### Comparing minimum optical phonon frequency, volume per atom and maximum zone-centre phonon frequency without LO shift across crystals of space group C2/m that contain antimony

For 11 crystals of space group C2/m that contain antimony, we compute the minimum optical phonon frequency, volume per atom and maximum zone-centre phonon frequency without LO shift with MACE-MPA-0, using MACE, and collect the results in the table below.

| crystal | min. optical phonon at Γ (cm⁻¹) | volume per atom (Å³) | max. phonon at Γ, no LO shift (cm⁻¹) |
|---|---|---|---|
| GeSnSb4Te8 | 19.48 | 31.2 | 141 |
| Ge3Sb2Te3Se3 | -86.34 | 27.7 | 148 |
| InAuSb2 | 29.45 | 26.0 | 127 |
| Sr2Sb2S3O2 | -61.10 | 22.6 | 612 |
| Li2ScSbS4 | 75.60 | 19.4 | 302 |
| Ni3Sn2Sb2 | 83.67 | 18.7 | 220 |
| Ga2Ni3Sb2 | 71.43 | 17.2 | 214 |
| InCo2Sb | 67.58 | 16.7 | 226 |
| Ba2LaSbO6 | 18.00 | 16.6 | 682 |
| FeRuSb2O6 | -286.94 | 13.1 | 637 |
| Li3SbAs2O6 | -295.33 | 12.2 | 496 |

Crystals with a larger volume per atom tend to have a lower maximum zone-centre phonon frequency without LO shift. Sr2Sb2S3O2 does not follow this trend. Its volume per atom is larger than that of Ga2Ni3Sb2 (22.6 Å³ against 17.2 Å³), but its maximum zone-centre phonon frequency without LO shift is higher (612 cm⁻¹ against 214 cm⁻¹). Of all the crystals here, GeSnSb4Te8 shows the largest volume per atom, at 31.2 Å³, while Li3SbAs2O6 shows the smallest volume per atom, at 12.2 Å³. The table reports imaginary frequencies with a minus sign. Such a frequency tells us that this form of the structure is not stable. Calculations of this kind do not show whether all of these crystals can be made, and some of them exist only on paper.